We report here the distance to the site's neighbours, change in volume per atom and gap between filled and empty levels of 12 point defects in crystals that contain oxygen, each calculated with r2SCAN in the unnamed code.

| crystal | crystal structure | defect | mean distance to neighbours (Å) | change in volume (%) | gap between filled and empty levels (eV) |
|---|---|---|---|---|---|
| LaVO4 | I4_1/amd | 12.5% W | 1.7758 | 0.947 | 0.0 |
| La2Zn2SbAsO2 | P4mm | 12.5% Ga | 2.8343 | 0.525 | 0.0 |
| PbTiO3 | P4mm | Li-doped, cell of 30 atoms | 2.1623 | 0.208 | 0.0 |
| ScAlGa2O6 | R3 | Sn-doped, cell of 40 atoms | 2.1316 | 4.377 | 0.0 |
| Cu2O | Pn-3m | 12.5% Ge | 2.0882 | 1.273 | 0.0 |
| YNbO4 | P2/c | Zr-doped, cell of 24 atoms | 2.2322 | −2.460 | 0.3 |
| BaBiO3 | C2/m | 12.5% As | 1.8967 | −2.608 | 0.4 |
| MgZnO2 | P3m1 | Cu-doped, cell of 36 atoms | 1.9807 | −0.071 | 0.7 |
| CaMo2PbO8 | I-4 | 12.5% Cl | 2.4377 | 11.916 | 0.8 |
| In2CdO4 | spinel | 25% Ga | 2.0379 | −4.747 | 1.6 |
| GeO2 | rutile | 12.5% Se | 1.9966 | 3.307 | 2.1 |
| BaTiO3 | Amm2 | Sn-doped, cell of 40 atoms | 2.0749 | 0.797 | 2.8 |

Comparing the distance to the site's neighbours with the gap between filled and empty levels across the table reveals no clear trend. For In2CdO4 with 25% Ga and Sn-doped BaTiO3, the distance to the site's neighbours is nearly identical (2.0379 Å, 2.0749 Å), while the gap between filled and empty levels differs clearly (1.6 eV, 2.8 eV).